## Calculated band gaps for a set of crystals that contain oxygen

The table lists the band gaps of 10 crystals that contain oxygen, calculated at the r2SCAN+rVV10 level with the unnamed plane-wave code. Unlike the other columns, the mean atomic mass is determined by the formula alone and not by the calculations.

```json
[
  {"crystal": "CaMoO4 (I4_1/a)", "mean atomic mass (u)": 33.34, "band gap (eV)": 3.8},
  {"crystal": "Rh2O3 (R-3c)", "mean atomic mass (u)": 50.76, "band gap (eV)": 1.0},
  {"crystal": "SrO (rock salt)", "mean atomic mass (u)": 51.81, "band gap (eV)": 3.8},
  {"crystal": "MgO2H2 (P-3m1)", "mean atomic mass (u)": 11.66, "band gap (eV)": 5.2},
  {"crystal": "AgO (I4_1/a)", "mean atomic mass (u)": 61.93, "band gap (eV)": 0.2},
  {"crystal": "ZnO (P4_2/mnm)", "mean atomic mass (u)": 40.69, "band gap (eV)": 1.2},
  {"crystal": "TiO2 (C2/m)", "mean atomic mass (u)": 26.62, "band gap (eV)": 3.2},
  {"crystal": "HgO (P3_221)", "mean atomic mass (u)": 108.29, "band gap (eV)": 1.6},
  {"crystal": "SiO2 (rutile)", "mean atomic mass (u)": 20.03, "band gap (eV)": 6.6},
  {"crystal": "Ba2TiO4 (P4/mmm)", "mean atomic mass (u)": 55.22, "band gap (eV)": 2.4}
]
```

The largest band gap in the table, 6.6 eV, belongs to SiO2, and the smallest, 0.2 eV, to AgO. Crystals with a larger band gap tend to have a lower mean atomic mass.

This tendency is not without exceptions. Although SrO has the larger band gap (3.8 eV against 1.2 eV for ZnO), its mean atomic mass of 51.81 u is higher than that of ZnO, 40.69 u. Likewise, HgO does not follow the trend when compared with Rh2O3: its band gap is larger (1.6 eV against 1.0 eV), whereas its mean atomic mass, at 108.29 u, is higher than the 50.76 u of Rh2O3.